The density and mean nearest-neighbour distance of crystals of space group Amm2

Using VASP 6.6.1 with PBEsol, the density and mean nearest-neighbour distance were calculated for 9 crystals of space group Amm2, and the table below gives the values. No calculation is needed for the mean atomic mass, which is given by the formula.

```
crystal       density (g/cm³)  mean atomic mass (u)  mean nearest-neighbour distance (Å)
Ba3Ca3Hg4               6.304                 133.5                                3.296
Ge2Pb4TeSe4S            7.399                 120.8                                2.803
La2InSi                 6.202                 105.2                                2.961
ZnCd5BiAsP2             6.566                  97.3                                2.523
ScBi3S2O4               8.023                  80.0                                2.341
ZrTi7Si8                4.589                  40.7                                2.594
Ti5NiSi2B               4.997                  40.6                                2.377
Si5GeC2                 3.349                  29.6                                2.046
ScGaB2N4                4.460                  24.0                                1.716
```

Ba3Ca3Hg4 has the largest mean nearest-neighbour distance in the table, 3.296 Å, and ScGaB2N4 the smallest mean nearest-neighbour distance, 1.716 Å. A tendency can be seen for the mean nearest-neighbour distance to be larger in crystals whose mean atomic mass is higher. For Ge2Pb4TeSe4S and La2InSi the tendency does not hold. With 120.8 u, the mean atomic mass of Ge2Pb4TeSe4S is higher than the 105.2 u of La2InSi, yet its mean nearest-neighbour distance, 2.803 Å, is smaller than 2.961 Å.